Below are 14 crystals that contain copper with their net spin moment per atom and mean nearest-neighbour distance, as calculated in VASP with PBE. The mean atomic mass is simply derived from the formula, so it does not depend on the calculations.

```
crystal                net moment per atom (μB)  mean atomic mass (u)  mean nearest-neighbour distance (Å)
CoCu3N (R3m)                                0.1                  52.7                               1.8010
Li2Cu3F6 (C2/m)                             0.1                  29.0                               1.8759
Ni2CuO4 (spinel)                            0.1                  35.0                               1.9504
MgCu2O3 (Imm2)                              0.3                  33.2                               1.9708
GaInCuO4 (R3m)                              0.1                  44.6                               1.9984
Y2TiCuO6 (P2_1/m)                           0.0                  38.5                               2.0244
MnCu2SnO4 (I-42m)                           0.6                  45.6                               2.0523
Ni2CuO3 (Cmcm)                              0.6                  38.2                               2.0529
MnCuP (P4/nmm)                              0.0                  49.8                               2.3098
Mn4Fe3Co4Ni4Cu (I4mm)                       2.0                  57.6                               2.4526
AlCoNiCu (F-43m)                            0.3                  52.0                               2.4790
CoCu7 (Pmmm)                                0.2                  63.0                               2.5307
AlCoCu2 (P-3m1)                             0.0                  53.3                               2.5752
MnCuSe2 (R-3m)                              1.0                  69.1                               2.6246
```

On the whole, the mean atomic mass and the mean nearest-neighbour distance go up together: a higher mean atomic mass tends to come with a larger mean nearest-neighbour distance. CoCu3N and Ni2CuO3 go the other way. Although the mean atomic mass of CoCu3N (52.7 u) is higher than that of Ni2CuO3 (38.2 u), the mean nearest-neighbour distance of CoCu3N (1.8010 Å) is smaller than that of Ni2CuO3 (2.0529 Å).

The largest mean nearest-neighbour distance in the table belongs to MnCuSe2 (2.6246 Å), the smallest mean nearest-neighbour distance to CoCu3N (1.8010 Å). CoCu3N and AlCoCu2 are a good example that a similar mean atomic mass does not mean a similar mean nearest-neighbour distance: 52.7 u and 53.3 u, but 1.8010 Å and 2.5752 Å.